**Results for crystals of space group C2/m: effective hole mass and formation energy**

The values in the table come from PBE calculations in VASP and give the effective hole mass and formation energy of 12 crystals of space group C2/m.

```
crystal,hole mass (mₑ),formation energy (eV/atom)
Si4Ge,0.19,0.0112
ZrO2,4.03,-3.4148
Hf3SnO8,1.92,-3.0556
CaMg2AsN,0.31,-0.7479
Li2AgH3,0.15,-0.1578
HfZnTl2S4,0.60,-0.8614
Na2Al3AgO6,1.08,-2.2768
ZnTl2SnS4,0.49,-0.4208
MgHfZnSe4,0.37,-0.9804
Ti3Bi4O12,1.67,-2.0927
Sc3InN4,0.57,-1.3187
Sc2GaN3,0.51,-1.2225
```

The formation energy is highest for Si4Ge, at 0.0112 eV/atom, and lowest for ZrO2, at -3.4148 eV/atom. The formation energy and the effective hole mass largely run against each other: a higher formation energy usually comes with a smaller effective hole mass. An exception is HfZnTl2S4: its formation energy of -0.8614 eV/atom is higher than that of Sc2GaN3 (-1.2225 eV/atom), while its effective hole mass of 0.60 mₑ is larger than that of Sc2GaN3 (0.51 mₑ). Averaged over the 4 crystals that contain oxygen, the formation energy is -2.7100 eV/atom, compared with -0.7123 eV/atom for the rest.